**Computed lattice parameter a and elastic constant C13 of crystals of space group P3m1 that contain tin**

Tblite calculations with GFN1-xTB give the lattice parameter a and elastic constant C13 of the 11 crystals of space group P3m1 that contain tin listed here.

| crystal | a (Å) | C13 (GPa) |
|---|---|---|
| Si5Ge6Sn | 4.07 | 44 |
| Ge7Sn | 4.14 | 45 |
| Si7SnC8 | 3.18 | 82 |
| SiGe4Sn | 4.14 | 43 |
| Si4SnC3 | 3.37 | 95 |
| Si6GeSn5 | 4.19 | 47 |
| Si7Ge2Sn7 | 4.19 | 45 |
| Si4Ge7Sn | 4.07 | 43 |
| Ge5Sn7 | 4.37 | 45 |
| Si2GeSn3 | 4.31 | 49 |
| Ge2Sn | 4.24 | 45 |

Sorting by lattice parameter a reveals no consistent pattern in the elastic constant C13.